For 12 crystals that contain rhodium we tabulate the density of states near the Fermi level, density and mean nearest-neighbour distance. These are computed results, obtained with PBEsol using Quantum ESPRESSO 7.5. The mean atomic mass in the table is not a calculated result. It follows directly from the chemical formula.

```
crystal   structure  DOS within 0.2 eV of the Fermi level (states/eV per atom)  density (g/cm³)  mean nearest-neighbour distance (Å)  mean atomic mass (u)
RhIr3        I4/mmm                                                        1.0           20.287                               2.6986                   170
LiPtRhBi      F-43m                                                        0.9           13.077                               2.7674                   128
RhRu9         P-6m2                                                        0.8           12.618                               2.6227                   101
HfRhGe        P-62m                                                        0.7           12.201                               2.5968                   118
Co2RhRu      P4/mmm                                                        1.3           11.263                               2.5459                    80
TiRh      CsCl type                                                        1.4            8.645                               2.6595                    75
RhTe2          Pnnm                                                        0.7            8.362                               2.6495                   119
Al5CoRh4       P4/m                                                        0.3            7.870                               2.5224                    61
RhO2       I4_1/amd                                                        0.7            6.341                               1.9663                    45
Al4CuRh        C2/m                                                        0.3            5.424                               2.6020                    46
Al4Rh          I4/m                                                        0.4            4.800                               2.6944                    42
Al4CuRh        Cmmm                                                        0.4            4.674                               2.5140                    46
```

As a general trend, a crystal with a higher mean atomic mass tends to have a higher density too. The trend does not hold for RhTe2 and RhRu9. Although the mean atomic mass of RhTe2 is higher (119 u against 101 u), its density of 8.362 g/cm³ is lower than the 12.618 g/cm³ of RhRu9. It may seem odd that RhTe2, with the heavier atoms, is less dense than RhRu9. The explanation is simply that its atoms take up more room (23.704 Å³ against 13.325 Å³), and density is mean atomic mass over volume per atom. The mean density is 5.692 g/cm³ among the 4 crystals that contain aluminium and 11.599 g/cm³ among those that do not. The highest density in the table belongs to RhIr3, at 20.287 g/cm³, and the lowest to Al4CuRh (Cmmm), at 4.674 g/cm³.